### Calculated maximum shift of a host atom, defect formation energy and outward shift of the neighbours of point defects in crystals that contain gallium

Below are 13 point defects in crystals that contain gallium with their maximum shift of a host atom, defect formation energy and outward shift of the neighbours. The values come from MACE-MPA-0 calculations run in MACE.

| crystal | crystal structure | defect | max. shift of a host atom (Å) | defect formation energy (eV) | mean outward shift of neighbours (Å) |
|---|---|---|---|---|---|
| GaBiO3 | R3c | Bi-on-Ga antisite, cell of 30 atoms | 0.35 | 3.32 | 0.255 |
| ZnGa4CdO8 | F-43m | Cd-on-Ga antisite, cell of 28 atoms | 0.28 | 3.55 | 0.208 |
| AlGaSbAs | R3m | Al-on-As antisite, cell of 28 atoms | 0.07 | 2.01 | 0.049 |
| YGa3 | P6_3/mmc | Y-on-Ga antisite, cell of 24 atoms | 0.34 | 2.95 | 0.045 |
| GaMo3 | Pm-3n | Mo-on-Ga antisite, cell of 32 atoms | 0.02 | 0.44 | 0.018 |
| GaCu6Pt | P4/mmm | Cu vacancy (next to 8 Cu and 4 Ga), cell of 31 atoms | 0.04 | 0.62 | -0.022 |
| AlGaCu2S4 | I-4 | Al-on-Ga antisite, cell of 32 atoms | 0.04 | -0.92 | -0.033 |
| AlGa3B2P6 | Pm | P-on-Ga antisite (site 3 of 3), cell of 24 atoms | 0.14 | 1.10 | -0.049 |
| Be2Al3GaO8 | Pm | O vacancy (site 6 of 8), cell of 41 atoms | 0.22 | 7.44 | -0.139 |
| ZnGa4HgS8 | C2 | S vacancy (site 2 of 4), cell of 27 atoms | 0.47 | 2.71 | -0.148 |
| GaAlSb2 | R3m | Ga vacancy, cell of 27 atoms | 0.25 | 1.59 | -0.247 |
| Ga4As3P | Amm2 | Ga vacancy (next to 4 As), cell of 31 atoms | 0.30 | 2.40 | -0.298 |
| Al3GaSb3As | R3m | Sb vacancy (next to 1 Al and 3 Ga), cell of 31 atoms | 1.06 | 2.47 | -0.319 |

The Sb vacancy in Al3GaSb3As has the largest maximum shift of a host atom in the table, 1.06 Å. The smallest maximum shift of a host atom belongs to the Mo-on-Ga antisite in GaMo3, at 0.02 Å. As a rule here, the maximum shift of a host atom is larger in crystals whose defect formation energy is higher. Compare the O vacancy in Be2Al3GaO8 with the Sb vacancy in Al3GaSb3As. With 7.44 eV against 2.47 eV, the O vacancy in Be2Al3GaO8 has the higher defect formation energy. Its maximum shift of a host atom, however, is smaller, at 0.22 Å against 1.06 Å. The Cd-on-Ga antisite in ZnGa4CdO8 and the S vacancy in ZnGa4HgS8 also go against the tendency. The Cd-on-Ga antisite in ZnGa4CdO8 has the higher defect formation energy (3.55 eV against 2.71 eV), yet its maximum shift of a host atom is smaller than that of the S vacancy in ZnGa4HgS8: 0.28 Å against 0.47 Å. The 3 crystals that contain arsenic have a mean maximum shift of a host atom of 0.48 Å. For the others, the mean is 0.21 Å. Each defect is neutral, and its energy assumes that atoms are exchanged with the pure elements.